The table below gives the distance to the site's neighbours, change in volume per atom and maximum gap near the Fermi level of 10 arsenic-doped crystals that contain germanium, all calculated with PBEsol in GPAW.

| crystal | crystal structure | defect | mean distance to neighbours (Å) | change in volume (%) | max. gap near the Fermi level (eV) |
|---|---|---|---|---|---|
| Ga2GeS | I-42d | As-doped, cell of 32 atoms | 2.479 | 0.85 | 0.54 |
| CdGeP2 | I-42d | As-doped, cell of 32 atoms | 2.513 | 0.76 | 0.73 |
| Si7Ge3 | R3m | As-doped, cell of 30 atoms | 2.460 | 0.31 | 0.31 |
| Si5Ge | Pmma | As-doped, cell of 48 atoms | 2.460 | 0.08 | 0.33 |
| Si11Ge | Pmm2 | As-doped, cell of 24 atoms | 2.435 | 0.06 | 0.29 |
| GeS | Pnma | As-doped, cell of 32 atoms | 2.537 | 0.01 | 0.60 |
| Si5Ge2SnC4 | R3 | As-doped, cell of 24 atoms | 2.354 | -0.04 | 0.25 |
| SiGe | R-3m | As-doped, cell of 28 atoms | 2.460 | -0.15 | 0.37 |
| Si6GeC5 | R3 | As-doped, cell of 48 atoms | 2.262 | -0.24 | 1.41 |
| Na2Ge2Se5 | Cmcm | As-doped, cell of 36 atoms | 2.355 | -2.16 | 0.58 |

In most cases a larger change in volume per atom goes with a larger distance to the site's neighbours, although there are exceptions. As-doped Si7Ge3 has a larger change in volume per atom than As-doped GeS (0.31 % against 0.01 %), but its distance to the site's neighbours, 2.460 Å, is smaller than that of As-doped GeS, 2.537 Å. As-doped Ga2GeS has the largest change in volume per atom in the table, at 0.85 %, and As-doped Na2Ge2Se5 the smallest, at -2.16 %.